# Calculated lattice parameter a and band gap for crystals of space group R3m that contain sulfur

For 12 crystals of space group R3m that contain sulfur I calculated the lattice parameter a and band gap with PBE+D3, using SIESTA, and collected the results in the table below. Unlike the other columns, the mean atomic mass is simply worked out from the formula.

```json
[
  {"crystal": "Hg5TeSeS3", "mean atomic mass (u)": 130.57, "a (Å)": 4.299, "band gap (eV)": 0.000},
  {"crystal": "Hg2SeS", "mean atomic mass (u)": 128.05, "a (Å)": 4.273, "band gap (eV)": 0.000},
  {"crystal": "CdHgTeS", "mean atomic mass (u)": 118.16, "a (Å)": 4.416, "band gap (eV)": 0.000},
  {"crystal": "ZnHg4S5", "mean atomic mass (u)": 102.80, "a (Å)": 4.099, "band gap (eV)": 0.000},
  {"crystal": "Sb2TeSeS", "mean atomic mass (u)": 96.43, "a (Å)": 4.143, "band gap (eV)": 0.478},
  {"crystal": "InS", "mean atomic mass (u)": 73.44, "a (Å)": 3.933, "band gap (eV)": 0.659},
  {"crystal": "MgHgS2", "mean atomic mass (u)": 72.25, "a (Å)": 4.128, "band gap (eV)": 0.932},
  {"crystal": "GaInS2", "mean atomic mass (u)": 62.17, "a (Å)": 3.768, "band gap (eV)": 0.883},
  {"crystal": "ZnIn2S4", "mean atomic mass (u)": 60.47, "a (Å)": 3.918, "band gap (eV)": 0.309},
  {"crystal": "GaS", "mean atomic mass (u)": 50.89, "a (Å)": 3.627, "band gap (eV)": 1.573},
  {"crystal": "ZnS", "mean atomic mass (u)": 48.72, "a (Å)": 3.829, "band gap (eV)": 2.394},
  {"crystal": "Mg2SeS", "mean atomic mass (u)": 39.91, "a (Å)": 4.118, "band gap (eV)": 2.777}
]
```

The mean band gap is 0.186 eV for the 5 crystals that contain mercury and 1.296 eV for all the others. There is a general tendency for the mean atomic mass to be lower when the band gap is larger, but it is a tendency, not a strict rule. For InS and ZnIn2S4, the band gap is 0.659 eV and 0.309 eV, and the mean atomic mass is 73.44 u and 60.47 u. Here the crystal with the larger band gap has the higher mean atomic mass, against the tendency.

Whether every one of these crystals can be made is a separate question that these calculations do not answer. Some exist only on paper.